## Crystals of space group Cm, calculated effective electron mass, mean nearest-neighbour distance and density

The table below lists the effective electron mass, mean nearest-neighbour distance and density of 7 crystals of space group Cm, calculated at the PBEsol level with Quantum ESPRESSO 7.5. Mean atomic masses are taken from the formulae rather than from the calculations.

```
crystal    electron mass (mₑ)  mean nearest-neighbour distance (Å)  mean atomic mass (u)  density (g/cm³)
Al2PN                   0.243                                 2.03                 24.74             2.79
Al3B3AsN5               0.539                                 1.64                 21.53             3.41
ScAl2B5N8               0.494                                 1.65                 16.56             3.50
AlInB6N8                0.611                                 1.55                 19.92             4.08
Al4GaInN6               0.248                                 1.91                 31.38             4.58
AlGa3O6                 0.273                                 1.85                 33.21             5.41
AlGaIn4N6               0.079                                 2.03                 53.34             6.38
```

The largest effective electron mass belongs to AlInB6N8 (0.611 mₑ) and the smallest to AlGaIn4N6 (0.079 mₑ). The data suggest that the mean nearest-neighbour distance is generally smaller for crystals with a larger effective electron mass. Averaged over the 3 crystals that contain boron, the effective electron mass is 0.548 mₑ. For the others the mean is 0.211 mₑ.